### Results for point defects in crystals that contain germanium: maximum atomic spin moment and maximum gap near the Fermi level

This table holds the maximum atomic spin moment and maximum gap near the Fermi level of 7 point defects in crystals that contain germanium. All values were computed in SIESTA at the optB88-vdW level. These values rest on structures relaxed earlier with PBEsol.

| crystal | crystal structure | defect | max. spin moment of an atom (μB) | max. gap near the Fermi level (eV) |
|---|---|---|---|---|
| In2SiGeO7 | Cm | 25% Mg | 0.2 | 2.69 |
| ScNbGe2O8 | I-4 | Ge vacancy (site 1 of 2), cell of 23 atoms | 0.7 | 2.50 |
| Si3Ge3N8 | C2 | Ge vacancy (site 2 of 2), cell of 27 atoms | 0.6 | 2.14 |
| Si2GeSnO8 | C2 | Sb-doped, cell of 48 atoms | 0.3 | 1.77 |
| GeO2 | P3_121 | 16.7% N | 0.8 | 1.38 |
| Ge3N4 | P6_3/m | C-doped, cell of 28 atoms | 0.7 | 0.67 |
| Si2Ge3Sn | Imm2 | V-doped, cell of 30 atoms | 1.3 | 0.20 |

The maximum gap near the Fermi level is largest for In2SiGeO7 with 25% Mg (2.69 eV) and smallest for V-doped Si2Ge3Sn (0.20 eV). The maximum gap near the Fermi level and the maximum atomic spin moment tend to run against each other. A larger maximum gap near the Fermi level usually comes with a smaller maximum atomic spin moment. The Ge vacancy in ScNbGe2O8 and Sb-doped Si2GeSnO8 go the other way. Although the maximum gap near the Fermi level of the Ge vacancy in ScNbGe2O8 is larger (2.50 eV versus 1.77 eV), its maximum atomic spin moment of 0.7 μB is larger than the 0.3 μB found for Sb-doped Si2GeSnO8. Split by whether they contain oxygen, the crystals give mean maximum gaps near the Fermi level of 2.08 eV (the 4 that do) and 1.00 eV (the rest).